This table holds the Fermi velocity and density of states near the Fermi level of 6 elemental crystals, calculated with r2SCAN+SOC in VASP 6.6.1. Structure relaxation was done earlier, with r2SCAN.

```
crystal  structure  mean Fermi velocity (×10⁵ m/s)  DOS within 0.2 eV of the Fermi level (states/eV per atom)
Sn             bcc                            15.3                                                       0.55
Sn             hcp                            13.2                                                       0.48
Sn        I4_1/amd                            13.1                                                       0.44
Ir             hcp                             5.0                                                       1.14
Hf             hcp                             4.4                                                       0.68
Pt             fcc                             4.0                                                       1.61
```

The Fermi velocity ranges from 4.0 ×10⁵ m/s for Pt to 15.3 ×10⁵ m/s for Sn (bcc). As a rule in this table, a higher density of states near the Fermi level goes together with a lower Fermi velocity. Sn (bcc) and Sn (I4_1/amd) go against this. Sn (bcc) has the higher density of states near the Fermi level of the two, 0.55 states/eV per atom compared with 0.44 states/eV per atom, but its Fermi velocity, 15.3 ×10⁵ m/s, is higher than the 13.1 ×10⁵ m/s of Sn (I4_1/amd). Averaged over the 3 crystals that contain tin, the Fermi velocity is 13.9 ×10⁵ m/s. For the rest it is 4.5 ×10⁵ m/s.